**Crystals of space group R-3m that contain silicon: Fermi velocity and formation energy**

In this section I turn to 9 crystals of space group R-3m that contain silicon. Their Fermi velocity and formation energy, as listed below, come from calculations with PBE that I carried out in CP2K.

```json
[
  {"crystal": "Ti2SiN", "mean Fermi velocity (×10⁵ m/s)": 3.983, "formation energy (eV/atom)": -1.15},
  {"crystal": "LaPd2Si", "mean Fermi velocity (×10⁵ m/s)": 5.618, "formation energy (eV/atom)": -0.79},
  {"crystal": "LaNi2Si", "mean Fermi velocity (×10⁵ m/s)": 4.191, "formation energy (eV/atom)": -0.62},
  {"crystal": "ZrNbSi2", "mean Fermi velocity (×10⁵ m/s)": 3.820, "formation energy (eV/atom)": -0.50},
  {"crystal": "ZrVSi2", "mean Fermi velocity (×10⁵ m/s)": 2.984, "formation energy (eV/atom)": -0.36},
  {"crystal": "TiMoSi2", "mean Fermi velocity (×10⁵ m/s)": 3.563, "formation energy (eV/atom)": -0.13},
  {"crystal": "MgSiAs2", "mean Fermi velocity (×10⁵ m/s)": 6.365, "formation energy (eV/atom)": -0.10},
  {"crystal": "TaVSi2", "mean Fermi velocity (×10⁵ m/s)": 3.554, "formation energy (eV/atom)": -0.03},
  {"crystal": "TiWSi2", "mean Fermi velocity (×10⁵ m/s)": 4.018, "formation energy (eV/atom)": 0.00}
]
```

The highest formation energy in the table belongs to TiWSi2 and the lowest to Ti2SiN. I have looked for a pattern linking formation energy and Fermi velocity in these data and found none that is clear.